### Results for crystals of space group Cm: effective electron mass, effective hole mass, formation energy and mean nearest-neighbour distance

In VASP 6.6.1, we ran r2SCAN calculations on 12 crystals of space group Cm. The table holds the resulting effective electron mass, effective hole mass, formation energy and mean nearest-neighbour distance.

| crystal | electron mass (mₑ) | hole mass (mₑ) | formation energy (eV/atom) | mean nearest-neighbour distance (Å) |
|---|---|---|---|---|
| AlInSe3 | 0.144 | 0.8 | −0.7767 | 2.5159 |
| Mg2ZnCd3O6 | 0.207 | 0.7 | −1.8241 | 2.0254 |
| Mg5Zn3Se4S4 | 0.223 | 0.6 | −1.2871 | 2.4395 |
| Mg4Te3S | 0.286 | 0.6 | −1.1674 | 2.6277 |
| Al2B3P2N3 | 0.449 | 0.4 | −0.6790 | 1.7141 |
| YSc4AlN6 | 0.254 | 0.4 | −1.9205 | 2.2075 |
| AlGa4P4N | 0.153 | 0.3 | −0.5238 | 2.1896 |
| GaAlAs2 | 0.127 | 0.2 | −0.5326 | 2.4541 |
| Cd7Te5SeS | 0.094 | 0.2 | −0.6072 | 2.7202 |
| Al2Ga3InAs6 | 0.089 | 0.2 | −0.4837 | 2.4636 |
| Sn2Pb3Se3S2 | 0.143 | 0.1 | −0.5642 | 2.8473 |
| AlGa3InSb4As | 0.039 | 0.1 | −0.2689 | 2.6035 |

The largest effective electron mass in the table belongs to Al2B3P2N3 and the smallest effective electron mass to AlGa3InSb4As. As a tendency, a crystal with a larger effective electron mass has a lower formation energy. One exception is Al2B3P2N3, whose effective electron mass of 0.449 mₑ is larger than the 0.207 mₑ of Mg2ZnCd3O6, whilst its formation energy, −0.6790 eV/atom, is higher than −1.8241 eV/atom. Likewise, AlGa4P4N has a larger effective electron mass than Cd7Te5SeS (0.153 mₑ and 0.094 mₑ), although the formation energy of AlGa4P4N, −0.5238 eV/atom, is higher than the −0.6072 eV/atom found for Cd7Te5SeS.